# Crystals that contain aluminium: density and transverse speed of sound

For 8 crystals that contain aluminium the density and transverse speed of sound were computed with PET-OMat-S, using UPET 0.3.1, and the results are listed below.

| crystal | structure | density (g/cm³) | transverse speed of sound (km/s) |
|---|---|---|---|
| AlPd6BBi | P-6 | 10.64 | 1.68 |
| Al2Ni5Pt | I4/mmm | 9.40 | 2.99 |
| AlGa3InSb5 | Pm | 5.08 | 2.20 |
| InAlSb2 | R3m | 4.81 | 2.12 |
| Al2GaInSb4 | I-42m | 4.76 | 2.30 |
| AlInAs2 | Pmn2_1 | 4.60 | 2.61 |
| Li2AlGaO4 | Pmn2_1 | 3.41 | 3.95 |
| AlB4P5 | Cm | 2.81 | 6.06 |

At the top end of the transverse speed of sound column sits AlB4P5 with 6.06 km/s. At the bottom end sits AlPd6BBi with 1.68 km/s. On the whole, the transverse speed of sound goes down as the density goes up: where the density is higher, the transverse speed of sound is usually lower. Al2Ni5Pt goes against this. Its density is higher than that of InAlSb2 (9.40 g/cm³ against 4.81 g/cm³), yet its transverse speed of sound is higher (2.99 km/s against 2.12 km/s). Among the crystals, 4 contain indium. Their average transverse speed of sound is 2.31 km/s, against 3.67 km/s for the rest of the table.